For 13 crystals that contain gallium, the table gives the mean nearest-neighbour distance and Fermi velocity calculated with optB88-vdW in CP2K 2026.2. Mean atomic masses in the table follow from the formulas and are not results of the calculations.

| crystal | mean atomic mass (u) | mean nearest-neighbour distance (Å) | mean Fermi velocity (×10⁵ m/s) |
|---|---|---|---|
| MgGaAgPt (F-43m) | 99.2 | 2.7974 | 9.73 |
| GaTe (rock salt) | 98.7 | 2.9973 | 10.18 |
| TaGa3 (I4/mmm) | 97.5 | 2.7164 | 3.76 |
| GaRh (CsCl type) | 86.3 | 2.6422 | 4.51 |
| SrGa2 (P6/mmm) | 75.7 | 2.8430 | 5.41 |
| ZrGa3 (I4/mmm) | 75.1 | 2.7799 | 7.26 |
| Li2GaPt (F-43m) | 69.7 | 2.6334 | 8.48 |
| GaBSbAs (R3m) | 69.3 | 2.2999 | 7.97 |
| GaBSbP (R3m) | 58.3 | 2.2174 | 8.17 |
| GaBSbN (R3m) | 54.1 | 2.0384 | 10.07 |
| GaP (WC type) | 50.3 | 2.6439 | 9.78 |
| GaP (NiAs type) | 50.3 | 2.6155 | 7.26 |
| Li2GaRh (F-43m) | 46.6 | 2.6020 | 7.56 |

For this set of crystals, Fermi velocity and mean atomic mass vary without any clear connection. Fermi velocity ranges from 3.76 ×10⁵ m/s for TaGa3 to 10.18 ×10⁵ m/s for GaTe.